The table below lists density of states near the Fermi level and work function for 17 films with (001) faces, all calculated at the PBEsol level with GPAW. These results rest on structures relaxed earlier with PBE.

| crystal | crystal structure | film | DOS within 0.2 eV of the Fermi level (states/eV per atom) | work function (eV) |
|---|---|---|---|---|
| HfNi4Si2Ge(001) | – | 12 Å, Hf at the surface | 0.529 | 3.5 |
| TiMo(001) | P2_1/m | 5.1 Å | 1.841 | 3.5 |
| Ta(001) | – | 10 Å, Ta at the surface | 0.862 | 3.9 |
| Fe2NiO3(001) | – | 13 Å, Fe at the surface | 0.729 | 4.0 |
| Fe(001) | bcc | 18.5 Å | 1.083 | 4.0 |
| Cu4PbSb(001) | – | 12 Å, Pb at the surface | 0.373 | 4.1 |
| TiAlSi(001) | – | 7 Å, Al at the surface | 0.835 | 4.5 |
| Te(001) | Pm-3m | 9.6 Å | 0.664 | 4.5 |
| Ti2FeS4(001) | C2/m | 10.5 Å | 0.789 | 4.7 |
| FeNiCuO3(001) | – | 13 Å, Cu at the surface | 0.538 | 4.7 |
| SnTeS(001) | F-43m | 5.6 Å | 0.381 | 4.7 |
| NiSi(001) | P2_13 | 11.3 Å | 0.362 | 4.8 |
| TaB(001) | rock salt | 13.8 Å | 0.173 | 5.0 |
| CdSe(001) | rock salt | 8.6 Å | 0.203 | 5.1 |
| Au(001) | fcc | 12.5 Å | 0.327 | 5.2 |
| Pd2Pt(001) | I4/mmm | 11.9 Å | 2.112 | 5.2 |
| Pt3Rh2(001) | – | 10 Å, Rh at the surface | 2.120 | 5.3 |

The highest density of states near the Fermi level in the table belongs to Pt3Rh2(001), at 2.120 states/eV per atom, and the lowest to TaB(001), at 0.173 states/eV per atom. In this table, density of states near the Fermi level and work function show no clear relation to each other. With almost equal densities of states near the Fermi level, 0.529 states/eV per atom for HfNi4Si2Ge(001) and 0.538 states/eV per atom for FeNiCuO3(001), the two still differ in work function: 3.5 eV against 4.7 eV.